**Computed transverse speed of sound, minimum optical phonon frequency and shear modulus across crystals that contain bromine**

Each of the 14 crystals that contain bromine in the table was calculated with PBE in GPAW 26.7.0, and the rows give the resulting transverse speed of sound, minimum optical phonon frequency and shear modulus.

| crystal | transverse speed of sound (km/s) | min. optical phonon at Γ (cm⁻¹) | shear modulus (GPa) |
|---|---|---|---|
| RbSnBr3 (cubic perovskite) | 1.487 | −29.13 | 8 |
| RbHgBr3 (cubic perovskite) | 1.289 | 11.95 | 8 |
| Ag3I2Br (P-3m1) | 1.209 | 12.10 | 10 |
| Tl3Br2Cl (P-6m2) | 0.955 | 18.00 | 5 |
| Cs3IBr2 (P-6m2) | 1.084 | 26.62 | 4 |
| Cs3Br2Cl (P-6m2) | 1.201 | 26.74 | 5 |
| Ag2BrCl (P4/mmm) | 1.179 | 27.64 | 8 |
| CuBr (wurtzite) | 1.517 | 34.17 | 12 |
| Rb2Na2PBr (P4mm) | 1.634 | 42.80 | 7 |
| K5Br2Cl3 (C2/m) | 1.961 | 52.11 | 9 |
| K6BrCl5 (P2/m) | 2.101 | 53.12 | 9 |
| Na3BrCl2 (P-6m2) | 1.874 | 53.55 | 9 |
| Na4Br3Cl (Pm-3m) | 2.019 | 56.51 | 12 |
| Na2BrCl (P4/mmm) | 2.174 | 66.20 | 13 |

In most pairs of crystals, the one with the higher minimum optical phonon frequency also has the higher transverse speed of sound. The minimum optical phonon frequency of Cs3IBr2 is higher than that of RbSnBr3, 26.62 cm⁻¹ compared with −29.13 cm⁻¹, and still its transverse speed of sound is lower: 1.084 km/s for Cs3IBr2, 1.487 km/s for RbSnBr3. A mean transverse speed of sound of 1.925 km/s is found for the 4 crystals that contain sodium, compared with 1.398 km/s for all others. The phonon frequencies are listed in the table below, and any negative entry is to be read as an imaginary frequency. Where such an entry appears, the structure is not stable in the form given.